**Calculated values of elastic constant C33, estimated Vickers hardness and density: crystals of space group P-4m2**

Listed here are 6 crystals of space group P-4m2 together with their elastic constant C33, estimated Vickers hardness and density, as calculated in the unnamed plane-wave code at the r2SCAN+rVV10 level.

| crystal | C33 (GPa) | estimated Vickers hardness (GPa) | density (g/cm³) |
|---|---|---|---|
| GaAlN2 | 293.7 | 18.24 | 4.777 |
| SiGe3 | 139.0 | 9.00 | 4.673 |
| GaAlSb2 | 87.8 | 5.04 | 4.898 |
| GaAlAs2 | 118.1 | 6.94 | 4.524 |
| Ge3Sn | 106.3 | 6.41 | 5.484 |
| GaAlP2 | 140.5 | 8.16 | 3.247 |

As a rule, though not always, a higher estimated Vickers hardness comes with a higher elastic constant C33. The tendency does not hold for SiGe3 and GaAlP2. Although SiGe3 has a higher estimated Vickers hardness (9.00 GPa, against 8.16 GPa for GaAlP2), its elastic constant C33 of 139.0 GPa is lower than the 140.5 GPa of GaAlP2.